We calculated the band gaps of 15 crystals that contain calcium with r2SCAN, using VASP 6.6.1. The results are summarized in the table. The crystal structures had been relaxed with PBEsol before these calculations. The mean atomic mass is not a result of the calculations. It follows directly from the formula.

```json
[
  {"crystal": "CaF2", "structure": "fluorite", "band gap (eV)": 8.066, "mean atomic mass (u)": 26.02},
  {"crystal": "SrCa3F8", "structure": "Pm-3m", "band gap (eV)": 7.814, "mean atomic mass (u)": 29.99},
  {"crystal": "SrCa3Hf2Sn2O12", "structure": "P-4", "band gap (eV)": 4.996, "mean atomic mass (u)": 49.71},
  {"crystal": "SrCaZr2O6", "structure": "P4/mmm", "band gap (eV)": 3.922, "mean atomic mass (u)": 40.61},
  {"crystal": "Ca2ZrTiO6", "structure": "I4/m", "band gap (eV)": 3.409, "mean atomic mass (u)": 31.52},
  {"crystal": "Ca2TaBiO6", "structure": "I4/m", "band gap (eV)": 2.806, "mean atomic mass (u)": 56.61},
  {"crystal": "KCaNbPbO6", "structure": "F-43m", "band gap (eV)": 2.130, "mean atomic mass (u)": 47.53},
  {"crystal": "SrCa3Zn2N4", "structure": "Amm2", "band gap (eV)": 0.979, "mean atomic mass (u)": 39.46},
  {"crystal": "SrCaTaFeO6", "structure": "F-43m", "band gap (eV)": 0.880, "mean atomic mass (u)": 46.05},
  {"crystal": "CaRuO3", "structure": "cubic perovskite", "band gap (eV)": 0.000, "mean atomic mass (u)": 37.83},
  {"crystal": "Ca2Ni6P5", "structure": "I4/mmm", "band gap (eV)": 0.000, "mean atomic mass (u)": 45.17},
  {"crystal": "CaLi", "structure": "CsCl type", "band gap (eV)": 0.000, "mean atomic mass (u)": 23.51},
  {"crystal": "Ca3FeN3", "structure": "P6_3/m", "band gap (eV)": 0.000, "mean atomic mass (u)": 31.16},
  {"crystal": "CaAlCuSb2", "structure": "P3m1", "band gap (eV)": 0.000, "mean atomic mass (u)": 74.83},
  {"crystal": "CaSn2PbSe6", "structure": "P4/mmm", "band gap (eV)": 0.000, "mean atomic mass (u)": 95.85}
]
```

Knowing the band gap of a crystal here says little about its mean atomic mass.